### Results for crystals that contain titanium: minimum direct gaps

The table below lists the minimum direct gaps of 14 crystals that contain titanium, which I calculated with PBE in Quantum ESPRESSO 7.5. For the structures I relied on a prior relaxation with PBEsol, a separate method from the one behind these numbers. The column with the mean atomic mass needs no calculation, since the formula already fixes it.

```
crystal     structure  mean atomic mass (u)  minimum direct gap (eV)
TiO2             Pbcn                 26.62                     2.73
HfTiO4          P-4m2                 48.39                     2.51
TiSiC2         P6_3mc                 24.99                     1.02
La2Ti2O7        Fd-3m                 44.14                     2.90
Y2Ti2O7         Fd-3m                 35.05                     2.89
TiPN3            Amm2                 24.17                     0.64
Li8TiO6           R-3                 13.29                     3.62
LaTiAlPbO6      F-43m                 51.70                     2.77
Hf3TiO8          Amm2                 59.28                     2.95
MgTiO3            R3c                 24.03                     3.71
SrTiO3           Amm2                 36.70                     2.34
HfTi3O8         P-4m2                 37.51                     2.28
Sr2TiSnO6       Fm-3m                 43.78                     3.27
TiO2           P6_222                 26.62                     3.56
```

Here minimum direct gap and mean atomic mass do not follow each other in any obvious way. I would single out TiO2 (Pbcn) and LaTiAlPbO6: close in minimum direct gap (2.73 eV, 2.77 eV), clearly apart in mean atomic mass (26.62 u, 51.70 u). I find the largest minimum direct gap for MgTiO3, at 3.71 eV, and the smallest for TiPN3, at 0.64 eV.